For 9 point defects in crystals that contain arsenic the table gives change in volume per atom and distance to the site's neighbours. The numbers were calculated with LDA, run in VASP.

```
crystal	crystal structure	defect	change in volume (%)	mean distance to neighbours (Å)
B3SbAs2	P3m1	Te-doped, cell of 24 atoms	2.3	2.249
Al4GaAs5	Imm2	20% Ge	0.7	2.464
Ga3As2P	P3m1	25% Se	2.4	2.482
CaCuAs	P6_3/mmc	Te-doped, cell of 24 atoms	2.5	2.508
InAs	zinc blende	Cd-doped, cell of 32 atoms	-0.4	2.589
ScAl2InAs4	P3m1	25% Hg	2.0	2.594
GaIn7As8	Pm	14.3% Sn	1.8	2.643
AlGa2AsP2	P3m1	Pb-doped, cell of 24 atoms	3.5	2.657
AlGaIn2As4	Pmm2	Sn-doped, cell of 32 atoms	2.3	2.658
```

Sn-doped AlGaIn2As4 has the largest distance to the site's neighbours in the table, 2.658 Å, while Te-doped B3SbAs2 has the smallest, 2.249 Å. There is no clear pattern between distance to the site's neighbours and change in volume per atom across these crystals. The distance to the site's neighbours barely separates Cd-doped InAs (2.589 Å) from ScAl2InAs4 with 25% Hg (2.594 Å). The change in volume per atom does: -0.4 % against 2.0 %. For the 4 crystals that contain indium, the mean distance to the site's neighbours comes to 2.621 Å. The others average 2.472 Å.